For this part of the report we calculated the mean nearest-neighbour distance and effective electron mass of 7 crystals that contain lithium using MS2 in VASP, and the results are collected in the table.

| crystal | structure | mean nearest-neighbour distance (Å) | electron mass (mₑ) |
|---|---|---|---|
| Li2TaAsO6 | P4/m | 1.9472 | 0.343 |
| Li2TaSbO6 | P4/m | 2.0415 | 0.370 |
| Li2TaNbO6 | P4/m | 2.0482 | 0.455 |
| KLiNb2O6 | R32 | 2.0708 | 0.501 |
| LiNbS3 | R3c | 2.3641 | 0.620 |
| KLiNb2O6 | R3 | 1.9705 | 0.967 |
| LiTa2AgO6 | R3 | 1.9852 | 1.200 |

LiNbS3 comes out with the largest mean nearest-neighbour distance in the table, 2.3641 Å, while Li2TaAsO6 has the smallest, 1.9472 Å. Comparing the effective electron mass with the mean nearest-neighbour distance does not show a clear pattern for these crystals.